Elastic constant C11, Young's modulus and mean nearest-neighbour distance computed for crystals of four elements

Below are elastic constant C11, Young's modulus and mean nearest-neighbour distance of 19 crystals of four elements. All values were calculated with PET-OMat-S using UPET 0.3.1.

```
crystal      structure  C11 (GPa)  Young's modulus (GPa)  mean nearest-neighbour distance (Å)
La4TiAs4C        P-6m2       77.1                  30.54                               2.5099
CoCu2PbSe4       I-42m       69.8                  34.74                               2.4187
Cd5HgTe4Se2       P3m1       55.0                  35.90                               2.7790
Cd2HgTe2S         P3m1       59.6                  37.54                               2.7227
TiSn3Se4S4         R3m       69.9                  55.33                               2.5734
Ce2GaSb4As        I4mm       84.2                  57.11                               3.1604
NiAuSnBi          P3m1      118.2                  74.14                               2.6756
FeCuSbAs          P3m1      132.7                  75.59                               2.4741
Al2Ga3SbAs4        R3m      113.3                  90.70                               2.5026
LuFeCoO4           R3m      236.2                 151.67                               2.0156
AlFeCoNi          P4mm      183.0                 154.70                               2.4597
YSc2Ga2N5         R-3m      337.7                 178.93                               2.2353
Hf2CoCuGe2         R3m      229.9                 185.73                               2.4989
BaSrMn2O6        Fm-3m      194.6                 193.20                               2.1389
CeFeRuP2         I-4m2      287.3                 205.06                               2.4578
AlRu3W3Si2       P-62m      385.1                 242.72                               2.4721
NbVWSi6           I4mm      268.4                 308.97                               2.5890
ZrTi3MoN5          R3m      414.9                 326.70                               2.1521
ZrHfMo4N6         P3m1      438.1                 440.32                               2.1990
```

Of all entries, ZrHfMo4N6 reaches the highest elastic constant C11 (438.1 GPa), while Cd5HgTe4Se2 has the lowest (55.0 GPa). Where the elastic constant C11 is higher, the Young's modulus is usually higher too. The trend breaks for La4TiAs4C and Cd2HgTe2S. Although the elastic constant C11 of La4TiAs4C is higher, at 77.1 GPa against 59.6 GPa, its Young's modulus of 30.54 GPa is lower than the 37.54 GPa of Cd2HgTe2S. 3 entries contain nitrogen. Their elastic constant C11 averages 396.9 GPa, compared with 160.3 GPa for the others. Some of these crystals exist only on paper, and calculations of this kind do not show which of them can be made.